## Results for crystals that contain strontium: minimum optical phonon frequency and band gap

The table lists 6 crystals that contain strontium with their minimum optical phonon frequency and band gap. All values were calculated with PBEsol in the unnamed code.

| crystal | min. optical phonon at Γ (cm⁻¹) | band gap (eV) |
|---|---|---|
| BaSrHf2O6 (R3m) | -136 | 3.659 |
| SrZrAl2O6 (R32) | -220 | 3.574 |
| BaSrZr2O6 (R3m) | -142 | 3.302 |
| BaSrTi2O6 (Pmm2) | 23 | 2.022 |
| SrTiO3 (I4/mcm) | -67 | 1.968 |
| Sr3InO (Pm-3m) | 82 | 0.000 |

The minimum optical phonon frequency and the band gap tend to move in opposite directions. A higher minimum optical phonon frequency usually comes with a smaller band gap. Compare BaSrHf2O6 with SrZrAl2O6. The minimum optical phonon frequency is -136 cm⁻¹ for BaSrHf2O6 and -220 cm⁻¹ for SrZrAl2O6. The band gap is 3.659 eV for BaSrHf2O6 and 3.574 eV for SrZrAl2O6, so it is larger for the crystal with the higher minimum optical phonon frequency. Sr3InO has the highest minimum optical phonon frequency in the table, 82 cm⁻¹. SrZrAl2O6 has the lowest, -220 cm⁻¹. Imaginary phonon frequencies are shown in the table with a negative sign. Any such value means that this form of the structure is not stable.